Crystals that contain tellurium: longitudinal speed of sound and volume per atom from calculation

For 10 crystals that contain tellurium, the longitudinal speed of sound and volume per atom were calculated with MACE-MPA-0 in MACE 0.3.16, and the table gathers the results. Unlike the other columns, the mean atomic mass comes straight from the formula rather than from the calculations.

```
crystal,mean atomic mass (u),longitudinal speed of sound (km/s),volume per atom (Å³)
LiMn2InTe4 (I-42m),93,3.095,33.145
Mg2Zn2Te3Se (R3m),80,3.820,30.649
CdCoTe2 (P-4m2),107,3.015,30.406
Ta3SnTe6 (P6_3/mcm),143,2.808,29.646
CdPb3Te2Se2 (Cm),143,2.791,31.086
CdPb2Te3 (P-3m1),152,2.847,33.018
Cd4Te2SeS (P3m1),102,3.256,32.429
Mn2CdTe3 (P-6m2),101,3.001,26.133
AgInTe2 (R3m),119,2.791,35.188
PtSn3Te8 (P-3m1),131,2.651,29.818
```

A higher mean atomic mass generally goes with a lower longitudinal speed of sound here, although individual crystals may not follow it. CdPb2Te3 and PtSn3Te8 do not fit the pattern. The mean atomic mass of CdPb2Te3, 152 u, is higher than that of PtSn3Te8, 131 u, but its longitudinal speed of sound is higher: 2.847 km/s versus 2.651 km/s.